Crystals of space group Imm2 and their calculated volume per atom, band gap and density

For 6 crystals of space group Imm2, the table reports volume per atom, band gap and density as obtained from calculations with WC. These calculations were carried out in SIESTA.

| crystal | volume per atom (Å³) | band gap (eV) | density (g/cm³) |
|---|---|---|---|
| CoAg3 | 15.494 | 0.000 | 10.250 |
| Ag3Sn | 18.432 | 0.000 | 9.962 |
| In5As3P2 | 27.560 | 0.000 | 5.187 |
| Ga5As3P2 | 22.083 | 0.849 | 4.777 |
| Al3SbAs2 | 25.309 | 1.057 | 3.855 |
| Al5As3P2 | 22.227 | 1.326 | 3.150 |

In the series Al5As3P2 1.326 eV, Ga5As3P2 0.849 eV, In5As3P2 0.000 eV, one element moves down a group while the rest stays fixed. The band gap falls at every step. Crystals with a higher density tend to have a smaller band gap. Measured band gaps are usually larger than those obtained with WC.